Below are the lattice parameter a, longitudinal speed of sound and Young's modulus of 7 crystals with the antifluorite structure. Each value was computed with r2SCAN+D3(BJ) in VASP.

```
crystal  a (Å)  longitudinal speed of sound (km/s)  Young's modulus (GPa)
Mg2Si    6.288                                 8.1                 124.63
Ca2Si    7.123                                 6.3                  69.69
Al2Au    5.976                                 4.9                 123.42
Sr2Si    7.589                                 4.4                  50.07
In2Au    6.532                                 3.2                  63.60
Ga2Au    6.065                                 3.2                  28.64
Ba2Si    7.981                                 3.2                  30.87
```

Sorted by longitudinal speed of sound, the crystals fall roughly into the same order by Young's modulus. A higher longitudinal speed of sound usually comes with a higher Young's modulus. Compare Ca2Si (longitudinal speed of sound 6.3 km/s, Young's modulus 69.69 GPa) with Al2Au (longitudinal speed of sound 4.9 km/s, Young's modulus 123.42 GPa). The longitudinal speed of sound is higher for Ca2Si, but the Young's modulus is lower, contrary to the tendency.